# Crystals that contain aluminium: net spin moment per atom, density of states near the Fermi level and Fermi velocity

For 6 crystals that contain aluminium, the net spin moment per atom, density of states near the Fermi level and Fermi velocity were computed at the revPBE level in FLEUR and are listed here. We did not relax the structures again. They had been relaxed earlier with PBEsol.

```
crystal	structure	net moment per atom (μB)	DOS within 0.2 eV of the Fermi level (states/eV per atom)	mean Fermi velocity (×10⁵ m/s)
AlFe2Co	P4/mmm	1.396	0.905	2.5
AlFe2Rh	P4/mmm	1.117	0.719	3.0
AlFe2Ir	P4/mmm	1.047	0.908	2.5
MnAlFePt	F-43m	1.006	0.571	1.5
MnAlFeCo	F-43m	0.750	0.993	1.0
AlNi3	Cu3Au type	0.140	0.933	2.3
```

Crystals with a higher Fermi velocity mostly had a larger net spin moment per atom as well, though not in every case. An exception to this was found in AlFe2Rh compared with AlFe2Co: 3.0 ×10⁵ m/s against 2.5 ×10⁵ m/s for the Fermi velocity, which is higher for AlFe2Rh, but 1.117 μB against 1.396 μB for the net spin moment per atom, which is smaller for AlFe2Rh.